Outward shift of the neighbours and maximum shift of a host atom of point defects in crystals that contain tin, calculated values

Here are the outward shift of the neighbours and maximum shift of a host atom of 10 point defects in crystals that contain tin. None of these values is taken from experiment: each comes from my own GFN1-xTB calculation in tblite 0.8.0.

| crystal | crystal structure | defect | mean outward shift of neighbours (Å) | max. shift of a host atom (Å) |
|---|---|---|---|---|
| SiGe2Sn | Cm | Ge-on-Si antisite (site 3 of 3), cell of 36 atoms | 0.0 | 0.037 |
| Si2Ge9Sn | P3m1 | Ge-on-Si antisite (site 1 of 2), cell of 36 atoms | 0.0 | 0.041 |
| Si4GeSn3 | P3m1 | Ge-on-Si antisite (site 3 of 4), cell of 32 atoms | 0.1 | 0.106 |
| Si5SnC6 | Cm | C-on-Si antisite (site 5 of 5), cell of 24 atoms | -0.3 | 0.279 |
| Ge3Sn | P-4m2 | Sn vacancy, cell of 31 atoms | -0.3 | 0.282 |
| Si3Ge5Sn2 | C2 | Si vacancy (site 2 of 2), cell of 29 atoms | -0.2 | 0.356 |
| Si5GeSn2 | Cmm2 | Ge-on-Sn antisite, cell of 32 atoms | -0.1 | 0.364 |
| SiGe6Sn3 | R3m | Sn vacancy (site 3 of 3), cell of 29 atoms | -0.3 | 0.374 |
| SiGeSn2 | P3m1 | Si vacancy (next to 1 Ge and 3 Sn), cell of 31 atoms | -0.7 | 0.695 |
| Ge5Sn3 | P3m1 | Sn vacancy (next to 4 Sn), cell of 31 atoms | -0.8 | 1.020 |

Among these crystals, the outward shift of the neighbours of the Ge-on-Si antisite in Si4GeSn3 is largest, at 0.1 Å, while that of the Sn vacancy in Ge5Sn3 is smallest, at -0.8 Å. The maximum shift of a host atom and the outward shift of the neighbours tend to move in opposite directions: where the maximum shift of a host atom is larger, the outward shift of the neighbours is mostly smaller. One counterexample is the Ge-on-Sn antisite in Si5GeSn2 compared with the C-on-Si antisite in Si5SnC6. Its maximum shift of a host atom is larger (0.364 Å versus 0.279 Å), while its outward shift of the neighbours is larger (-0.1 Å versus -0.3 Å).